### Calculated surface energy relative to the bulk and H2 and band gap of films with (11-20) faces that contain germanium

The following table holds the surface energy relative to the bulk and H2 and band gap of 7 films with (11-20) faces that contain germanium. The values come from calculations in GPAW with PBEsol.

| crystal | crystal structure | film | surface energy against bulk and H2 (J/m²) | band gap (eV) |
|---|---|---|---|---|
| SiGe3Sn2(11-20) | P3m1 | 4.2 Å, H-capped | 0.310 | 1.7 |
| Si3Ge2Sn(11-20) | P3m1 | 8.0 Å, H-capped | 0.176 | 1.1 |
| SiGe3(11-20) | P3m1 | 7.9 Å, H-capped | 0.314 | 1.4 |
| Ge5Sn(11-20) | P3m1 | 8.2 Å, H-capped | 0.347 | 0.8 |
| Ge(11-20) | R-3 | 17.3 Å, H-capped | 0.503 | 0.0 |
| SiGe(11-20) | R-3m | 3.9 Å, H-capped | 0.245 | 2.0 |
| Ge3Sn(11-20) | R3m | 8.3 Å, H-capped | 0.356 | 0.7 |

The surface energy relative to the bulk and H2 ranges from 0.176 J/m² for Si3Ge2Sn(11-20) to 0.503 J/m² for Ge(11-20). Across the table, the surface energy relative to the bulk and H2 mostly decreases as the band gap increases. SiGe3Sn2(11-20) and Si3Ge2Sn(11-20) depart from this tendency. The band gap of SiGe3Sn2(11-20) is larger (1.7 eV against 1.1 eV), but its surface energy relative to the bulk and H2 is higher (0.310 J/m² against 0.176 J/m²). A mean surface energy relative to the bulk and H2 of 0.261 J/m² is found for the 4 crystals that contain silicon, compared with 0.402 J/m² for the rest.